For 8 point defects in crystals that contain aluminium, the table reports the maximum shift of a host atom, density of states near the Fermi level, defect formation energy and outward shift of the neighbours. These are calculated values: the unnamed code was used with PBEsol throughout.

```
crystal	crystal structure	defect	max. shift of a host atom (Å)	DOS within 0.4 eV of the Fermi level (states/eV per atom)	defect formation energy (eV)	mean outward shift of neighbours (Å)
Hf2AlN	P6_3/mmc	N-on-Al antisite, cell of 32 atoms	0.213	0.375	1.308	-0.027
AlCuAg	Imm2	Cu vacancy, cell of 26 atoms	0.240	0.246	0.432	-0.024
Al10Ni3Rh2	P4/mmm	Ni-on-Al antisite (next to 6 Al and 4 Ni), cell of 30 atoms	0.192	0.449	0.458	-0.016
LaYAl6	P-6m2	Al vacancy (site 1 of 2), cell of 47 atoms	0.100	0.395	1.685	-0.016
ThAlRh	P-62m	Rh vacancy (next to 6 Al and 3 Th), cell of 26 atoms	0.072	0.703	3.431	-0.003
Ti4Al2WC3	R3m	Al vacancy (next to 6 Al and 6 Ti), cell of 39 atoms	0.030	0.448	3.157	-0.002
AlW2N	P6_3/mmc	Al vacancy, cell of 31 atoms	0.027	0.540	1.887	0.000
V2AlC	P6_3/mmc	Al-on-V antisite, cell of 32 atoms	0.051	0.510	1.583	0.030
```

In most cases, a crystal whose outward shift of the neighbours is larger also has a density of states near the Fermi level that is higher, although there are exceptions. Not every pair follows the trend. The Al-on-V antisite in V2AlC, whose outward shift of the neighbours is larger than that of the Rh vacancy in ThAlRh (0.030 Å versus -0.003 Å), has a density of states near the Fermi level of 0.510 states/eV per atom, which is lower than the 0.703 states/eV per atom found for the Rh vacancy in ThAlRh. The Rh vacancy in ThAlRh has the highest density of states near the Fermi level in this set, 0.703 states/eV per atom, while the Cu vacancy in AlCuAg has the lowest, 0.246 states/eV per atom. All defects are treated as neutral. Their energies refer to atoms exchanged with the pure elements.